For 8 crystals of space group P3m1 that contain sulfur I computed density, maximum zone-centre phonon frequency without LO shift, lattice parameter a and formation energy at the SevenNet-0+D3(BJ) level in SevenNet. The table gives the values.

```
crystal	density (g/cm³)	max. phonon at Γ, no LO shift (cm⁻¹)	a (Å)	formation energy (eV/atom)
CdHgTeS	6.5	247.80	4.41	-0.2821
In4Te2SeS	5.4	225.20	4.13	-0.3762
In4TeSe2S	5.4	248.61	4.04	-0.4459
Ga4Te2SeS	5.1	276.47	3.89	-0.4402
Ga4TeSe2S	4.9	287.80	3.79	-0.5205
Ga4TeSeS2	4.7	291.18	3.75	-0.5411
Ga3InS4	4.1	323.81	3.66	-0.6753
Al4Te2SeS	3.8	447.99	3.87	-0.4839
```

Crystals with a larger lattice parameter a mostly have a higher formation energy as well. In4TeSe2S and Ga4Te2SeS are an exception. In4TeSe2S has the larger lattice parameter a (4.04 Å against 3.89 Å). Yet its formation energy is lower, at -0.4459 eV/atom against -0.4402 eV/atom. Down the group, the lattice parameter a grows from one member to the next: Al4Te2SeS 3.87 Å, Ga4Te2SeS 3.89 Å, In4Te2SeS 4.13 Å. The largest value of lattice parameter a in this set, 4.41 Å, is that of CdHgTeS. The smallest, 3.66 Å, is that of Ga3InS4.